Films with (111) faces: surface energy and density of states near the Fermi level

For 14 films with (111) faces, we calculated the surface energy and density of states near the Fermi level with PBEsol, running VASP. Here is what came out.

```
crystal       crystal structure    film  surface energy (J/m²)  DOS within 0.2 eV of the Fermi level (states/eV per atom)
Ni3Ge(111)           Cu3Au type   6.1 Å                   1.89                                                        1.3
Zr(111)                     fcc   7.7 Å                   1.69                                                        1.7
K2MoCl6(111)              Fm-3m  11.2 Å                   0.07                                                        0.6
Fe(111)                     bcc   4.8 Å                   3.21                                                        1.4
TaRu3(111)           Cu3Au type   6.7 Å                   2.71                                                        1.2
Sn(111)                     fcc  10.9 Å                   0.39                                                        0.5
FeCo3(111)           Cu3Au type   8.0 Å                   2.51                                                        1.0
Pt(111)                     fcc  15.9 Å                   1.88                                                        1.9
Au(111)                     bcc   5.6 Å                   0.97                                                        0.2
NiAs2(111)             fluorite  10.0 Å                   0.73                                                        0.4
MgPd3(111)           Cu3Au type   9.0 Å                   1.46                                                        0.9
PtSn2(111)             fluorite  11.2 Å                   0.64                                                        0.4
Ni(111)                     fcc   6.0 Å                   2.29                                                        1.9
AuSn2(111)             fluorite   3.9 Å                   0.45                                                        0.6
```

Fe(111) comes out on top for surface energy with 3.21 J/m², while K2MoCl6(111) sits at the bottom with 0.07 J/m². Where the density of states near the Fermi level is higher, the surface energy is usually higher too.

The trend does not hold for K2MoCl6(111) compared with Au(111). With 0.6 states/eV per atom against 0.2 states/eV per atom, K2MoCl6(111) has the higher density of states near the Fermi level, but its surface energy of 0.07 J/m² is lower than that of Au(111), which is 0.97 J/m². A further exception is Zr(111) compared with FeCo3(111). Although the density of states near the Fermi level of Zr(111) is higher (1.7 states/eV per atom versus 1.0 states/eV per atom), its surface energy is lower (1.69 J/m² versus 2.51 J/m²). The 3 crystals that contain tin have a mean surface energy of 0.49 J/m², compared with 1.76 J/m² for the rest.